**Crystals of space group I4/mmm compared by volume per atom and formation energy**

Using MACE 0.3.16 and the MACE-MPA-0 method, we computed the volume per atom and formation energy for 13 crystals of space group I4/mmm, and the table gathers them in one place.

| crystal | volume per atom (Å³) | formation energy (eV/atom) |
|---|---|---|
| TaNb2C3 | 11.36 | -0.5794 |
| SrLi2Ta2O7 | 12.36 | -2.9615 |
| Sr2CuO4 | 13.59 | -1.9544 |
| La2MgO4 | 13.77 | -3.3083 |
| Ga8P5N3 | 14.15 | 0.1690 |
| Ta2Cu3 | 14.46 | 0.0946 |
| LiPt8 | 15.16 | -0.1658 |
| CeCu2Si2 | 16.51 | -0.5750 |
| Ag5Au4 | 17.98 | -0.0477 |
| Y2TeO2 | 19.27 | -3.0461 |
| BaRu2P2 | 20.33 | -0.9479 |
| AuSb3 | 25.10 | 0.2332 |
| CaSe2 | 29.34 | -1.1620 |

The formation energy ranges from -3.3083 eV/atom for La2MgO4 up to 0.2332 eV/atom for AuSb3. In this table, the formation energy and the volume per atom show no clear relation to each other.